Below are density of states near the Fermi level and surface energy for 7 films that contain titanium, as obtained from calculations with PBEsol in the unnamed plane-wave code.

\begin{tabular}{lrrrr}
\hline
crystal & crystal structure & film & DOS within 0.2 eV of the Fermi level (states/eV per atom) & surface energy (J/m²) \\
\hline
ZrTiC2(11-20) & R-3m & 9.5 Å & 0.4 & 3.6 \\
TiAl4Co(010) & Amm2 & 7.8 Å & 0.6 & 1.7 \\
HfTiNbN3(11-20) & P3m1 & 9.3 Å & 0.5 & 2.7 \\
Hf2TiN3(100) & P2\_1/m & 16.2 Å & 0.4 & 2.9 \\
TiAlCoRu(110) & F-43m & 6.3 Å & 0.8 & 2.7 \\
TiSi(110) & Pnma & 7.9 Å & 0.7 & 2.1 \\
Hf2Ti2C3N(11-20) & R-3m & 6.3 Å & 0.4 & 3.4 \\
\hline
\end{tabular}

Crystals with a higher density of states near the Fermi level tend to have a lower surface energy. TiAlCoRu(110) and TiAl4Co(010) do not follow this tendency. TiAlCoRu(110) has the higher density of states near the Fermi level (0.8 states/eV per atom against 0.6 states/eV per atom), but its surface energy is higher (2.7 J/m² against 1.7 J/m²). The 3 crystals that contain nitrogen have a mean density of states near the Fermi level of 0.4 states/eV per atom. For the others the mean is 0.6 states/eV per atom.